Listed below are 9 crystals that contain nitrogen together with their mean nearest-neighbour distance and minimum direct gap, as calculated with WC in SIESTA 5.4.2.

```json
[
  {"crystal": "Sc5InN6", "structure": "C2/m", "mean nearest-neighbour distance (Å)": 2.22, "minimum direct gap (eV)": 1.2},
  {"crystal": "Sc5Al2N7", "structure": "R-3m", "mean nearest-neighbour distance (Å)": 2.17, "minimum direct gap (eV)": 1.2},
  {"crystal": "MgGeN2", "structure": "R-3m", "mean nearest-neighbour distance (Å)": 2.10, "minimum direct gap (eV)": 2.5},
  {"crystal": "YGaN2", "structure": "P-4m2", "mean nearest-neighbour distance (Å)": 2.08, "minimum direct gap (eV)": 1.7},
  {"crystal": "Sc3GaN4", "structure": "Pmm2", "mean nearest-neighbour distance (Å)": 2.07, "minimum direct gap (eV)": 1.3},
  {"crystal": "Hf5GeN8", "structure": "F-43m", "mean nearest-neighbour distance (Å)": 2.05, "minimum direct gap (eV)": 0.6},
  {"crystal": "GaAlN2", "structure": "P3m1", "mean nearest-neighbour distance (Å)": 1.91, "minimum direct gap (eV)": 2.8},
  {"crystal": "AlGa2N3", "structure": "Cmc2_1", "mean nearest-neighbour distance (Å)": 1.91, "minimum direct gap (eV)": 2.7},
  {"crystal": "Si5GeN8", "structure": "F-43m", "mean nearest-neighbour distance (Å)": 1.85, "minimum direct gap (eV)": 3.4}
]
```

The mean nearest-neighbour distance and the minimum direct gap broadly run against each other: where the mean nearest-neighbour distance is larger, the minimum direct gap is usually smaller. The tendency breaks down for MgGeN2 and Hf5GeN8: MgGeN2 has the larger mean nearest-neighbour distance of the two (2.10 Å against 2.05 Å), yet its minimum direct gap (2.5 eV) is larger than that of Hf5GeN8 (0.6 eV). The mean nearest-neighbour distance spans a range from 1.85 Å for Si5GeN8 to 2.22 Å for Sc5InN6.